Basal-plane phonon-limited resistivity at 300 K, bulk modulus, electron mean free path at 300 K and c-axis Drude plasma energy for a set of crystals of space group P6/mmm that contain boron

Listed below are the basal-plane phonon-limited resistivity at 300 K, bulk modulus, electron mean free path at 300 K and c-axis Drude plasma energy of 7 crystals of space group P6/mmm that contain boron. All values were obtained from calculations with r2SCAN in the unnamed plane-wave code.

```
crystal	basal-plane phonon-limited resistivity at 300 K (μΩ cm)	bulk modulus (GPa)	electron mean free path at 300 K (nm)	c-axis Drude plasma energy (eV)
MgB2	7	153	18	6.7
YB2	14	167	10	4.8
AlB2	4	193	27	10.5
HfB2	5	257	46	4.7
VB2	9	296	9	6.8
NbB2	10	296	7	8.9
TaB2	12	316	6	9.6
```

For most entries, a longer electron mean free path at 300 K is accompanied by a lower bulk modulus. This does not hold for HfB2 and MgB2. The electron mean free path at 300 K of HfB2 is longer (46 nm against 18 nm), but its bulk modulus is higher (257 GPa against 153 GPa).